Films with (110) faces and their computed electron affinity, minimum direct gap and ionisation energy

We calculated electron affinity, minimum direct gap and ionisation energy for 7 films with (110) faces. The method was HSE06@PBE, and the program was GPAW 26.7.0. Structure relaxation was done separately, with PBE.

\begin{tabular}{lrrrrr}
\hline
crystal & crystal structure & film & electron affinity (eV) & minimum direct gap (eV) & ionisation energy (eV) \\
\hline
Al2O3(110) & C2/m & 5.7 Å & 2.84 & 5.717 & 8.496 \\
Si4SO7(110) & – & 12 Å, S at the surface & 3.62 & 4.381 & 7.963 \\
SnSeS(110) & Imma & 13.5 Å & 5.21 & 1.210 & 6.420 \\
MgSe(110) & rock salt & 7.8 Å & 3.57 & 2.177 & 5.750 \\
InAs(110) & – & 11 Å, As at the surface & 4.13 & 1.039 & 5.167 \\
In5Sb2As3(110) & – & 11 Å, Sb at the surface & 3.95 & 0.836 & 4.782 \\
LaSO(110) & Cmce & 8.2 Å & 1.37 & 3.090 & 4.366 \\
\hline
\end{tabular}

SnSeS(110) has the largest electron affinity in the table, at 5.21 eV. LaSO(110) has the smallest, at 1.37 eV. Crystals with a larger electron affinity mostly have a smaller minimum direct gap. SnSeS(110) and In5Sb2As3(110) go against the tendency. The electron affinity is larger for SnSeS(110), at 5.21 eV against 3.95 eV. Its minimum direct gap is still larger, at 1.210 eV against 0.836 eV.